**Band gaps for crystals that contain aluminium**

Calculations with r2SCAN+rVV10 in VASP 6.6.1 supplied the band gaps shown here for 15 crystals that contain aluminium. All crystal structures had been relaxed with PBEsol before these calculations. Mean atomic mass is not a calculated result but follows from the chemical formula.

```
crystal     structure  band gap (eV)  mean atomic mass (u)
TaAl7CuMo2         Cm          0.000                    57
TiAlCoPt         Pmmm          0.000                    82
AlMo3C2      P6_3/mmc          0.000                    56
Al3AsP2          Imm2          1.745                    36
Al2Ge2O7         C2/c          4.204                    28
GaAlAs2           R3m          1.300                    62
ScAlO3         I4/mcm          3.189                    24
YSc2AlGaN5         Cm          1.318                    35
Al3Ag            Cmmm          0.000                    47
Sc2AlInN4          Cm          1.707                    36
AlW6SiC4        P-6m2          0.000                   101
Al3InBi3As         Cm          0.000                   112
Al2GaSb3           Cm          0.992                    81
AlInAg2Te4        I-4          1.050                   108
ScAlInN3         P3m1          2.139                    38
```

Crystals that contain scandium, 4 in all, reach a mean band gap of 2.088 eV. The remaining ones come to 0.845 eV. Sorting by band gap shows a tendency: the larger the band gap, the lower the mean atomic mass, with some departures. AlInAg2Te4 and TaAl7CuMo2 run against this tendency: AlInAg2Te4 has the larger band gap of the two (1.050 eV against 0.000 eV), yet its mean atomic mass is higher (108 u against 57 u). Al2GaSb3 is another exception: its band gap is larger than that of Al3Ag (0.992 eV vs. 0.000 eV), yet its mean atomic mass is higher (81 u vs. 47 u).